### Calculated density of states near the Fermi level and density of crystals of three elements

This table gives the density of states near the Fermi level and density for 8 crystals of three elements. The values come from calculations with r2SCAN+rVV10, done in the unnamed code.

| crystal | structure | DOS within 0.2 eV of the Fermi level (states/eV per atom) | density (g/cm³) |
|---|---|---|---|
| NbWSe4 | P-6m2 | 0.44 | 7.65 |
| Zr2InN | P6_3/mmc | 0.40 | 7.46 |
| Hf2InN | P6_3/mmc | 0.34 | 12.18 |
| ZnSnN2 | P-6m2 | 0.23 | 6.05 |
| NiPtSi2 | Pmc2_1 | 0.22 | 9.64 |
| SiPbSb2 | R3m | 0.18 | 5.63 |
| Al2IN | P-6m2 | 0.15 | 3.91 |
| ScB3N4 | Imm2 | 0.08 | 2.89 |

- As a tendency, the density of states near the Fermi level is higher in crystals whose density is higher. This does not hold for every pair.
- Compare Hf2InN with NbWSe4. The density is higher for Hf2InN (12.18 g/cm³) than for NbWSe4 (7.65 g/cm³). Still, the density of states near the Fermi level of Hf2InN is lower, at 0.34 states/eV per atom against 0.44 states/eV per atom.
- The tendency also fails for NiPtSi2 and Zr2InN. Of the two, NiPtSi2 has the higher density, 9.64 g/cm³ against 7.46 g/cm³. Even so, its density of states near the Fermi level of 0.22 states/eV per atom is lower than the value of 0.40 states/eV per atom for Zr2InN.
- The density ranges from 2.89 g/cm³ for ScB3N4 to 12.18 g/cm³ for Hf2InN.